# Calculated maximum atomic spin moment and formation energy for crystals of space group Pmmm that contain platinum

Each row of the table is one of 17 crystals of space group Pmmm that contain platinum. The columns hold maximum atomic spin moment and formation energy. These were obtained from calculations with PBEsol in VASP 6.6.1.

\begin{tabular}{lrr}
\hline
crystal & max. spin moment of an atom (μB) & formation energy (eV/atom) \\
\hline
Co2Ni3Pt3 & 1.82 & -0.0573 \\
Al8Co3Pt5 & 0.78 & -0.8127 \\
MnPd2Pt2Ru3 & 1.98 & 0.0103 \\
Fe11NiPt4 & 2.67 & -0.0663 \\
CoNiPdPt & 1.91 & -0.0090 \\
Mn3Ni7PdPt & 3.29 & -0.0981 \\
Ti2CoCu2Pt2Ru & 0.00 & -0.5073 \\
Co2NiPt & 1.72 & -0.0300 \\
Fe2CoNi2Pt3 & 2.98 & -0.1572 \\
FeNiPdPt & 3.12 & -0.1255 \\
MnCoPt2 & 3.34 & -0.2163 \\
Fe2CoNi4Pt & 2.83 & -0.1077 \\
MnFe4Pd2Pt & 2.87 & 0.0498 \\
Co3Pt3Mo2 & 0.59 & -0.0832 \\
Fe3CoNi5Pt3 & 2.95 & -0.1152 \\
MnCoNi5Pt & 3.11 & -0.0418 \\
Fe3Ni4Pt & 2.83 & -0.0529 \\
\hline
\end{tabular}

The maximum atomic spin moment is largest for MnCoPt2 (3.34 μB) and smallest for Ti2CoCu2Pt2Ru (0.00 μB). No clear tendency links the formation energy to the maximum atomic spin moment in these data. Of the crystals in the table, 11 contain nickel. Their mean maximum atomic spin moment is 2.66 μB. For the rest the mean is 1.59 μB.